Computed band gaps of crystals that contain sulfur

The following table collects the calculated band gaps of 6 crystals that contain sulfur. The calculations were carried out in VASP at the r2SCAN level. Structural relaxation preceded the calculations and was carried out with PBEsol. The mean atomic mass given in the table is not a result of the calculations but follows directly from the chemical formula.

```
crystal    structure  band gap (eV)  mean atomic mass (u)
NaHS          Pmc2_1            3.6                  18.7
MgZn2S3         C222            3.1                  41.9
FeCu2SnS4       Fmm2            0.2                  53.7
TaNb3S8         P2/m            0.0                  59.7
RuPbS4          Cmmm            0.0                  72.8
BaRu2Sb2S     P4/mmm            0.0                 102.5
```

Crystals with a larger band gap tend to have a lower mean atomic mass.